Crystals that contain sulfur: band gap, formation energy and density

VASP 6.6.1 calculations with r2SCAN provided the band gap, formation energy and density of the 10 crystals that contain sulfur in the table.

```
crystal,structure,band gap (eV),formation energy (eV/atom),density (g/cm³)
ZnS,P4_2/mnm,2.86,-0.93,3.94
Ba2GeSe2S2,P2_1/m,2.22,-1.64,4.55
ZnAlInTe2S2,C2,1.39,-0.75,4.50
SrGeTeS6,P-31c,0.58,-0.47,3.55
Zn4Hg2SeS5,P3m1,0.37,-0.67,5.65
Cu2AgSbS4,I-42m,0.00,-0.28,4.83
Sn3PbSeS3,Imma,0.00,-0.46,5.95
PdSeS,P2_13,0.00,-0.27,6.41
VGaS2,R-3m,0.00,-0.72,4.28
FeS,rock salt,0.00,-0.29,4.68
```

- In general, the formation energy is lower where the band gap is larger.
- SrGeTeS6 and VGaS2 are one exception. SrGeTeS6 has the larger band gap of the two, 0.58 eV compared with 0.00 eV, while its formation energy, -0.47 eV/atom, is higher than that of VGaS2, -0.72 eV/atom.
- Averaged over the 3 crystals that contain zinc, the band gap is 1.54 eV. Over the other crystals it is 0.40 eV.